Calculations with r2SCAN+rVV10 in VASP gave the effective electron mass, band gap and lattice parameter a of 11 crystals of space group P3m1 that contain nitrogen, which are listed in the table. Calculations of this kind left open whether all these crystals can be made. Several of them are known only as computed structures.

| crystal | electron mass (mₑ) | band gap (eV) | a (Å) |
|---|---|---|---|
| AlGa2BN4 | 0.3 | 3.039 | 2.94 |
| Al3B5P2N6 | 0.1 | 0.315 | 2.95 |
| ScAlGaN3 | 0.5 | 1.733 | 3.02 |
| ScGa2BN4 | 0.6 | 2.274 | 3.04 |
| Ga2InBN4 | 0.2 | 1.385 | 3.08 |
| YGa2BN4 | 0.5 | 1.611 | 3.12 |
| ScAlInN3 | 0.6 | 2.089 | 3.12 |
| ScAl4GaN6 | 1.0 | 3.004 | 3.17 |
| YScAlN3 | 0.3 | 0.695 | 3.19 |
| YGaN2 | 0.2 | 1.234 | 3.53 |
| Al2GaP2N | 0.2 | 0.515 | 3.60 |

- A larger effective electron mass tended to go with a larger band gap.
- An exception appeared between ScAlInN3 and AlGa2BN4. The effective electron mass was 0.6 mₑ for ScAlInN3 and 0.3 mₑ for AlGa2BN4, but the band gap was 2.089 eV and 3.039 eV, so the band gap of ScAlInN3 was smaller.
- The largest band gap in the table belonged to AlGa2BN4 (3.039 eV), the smallest to Al3B5P2N6 (0.315 eV).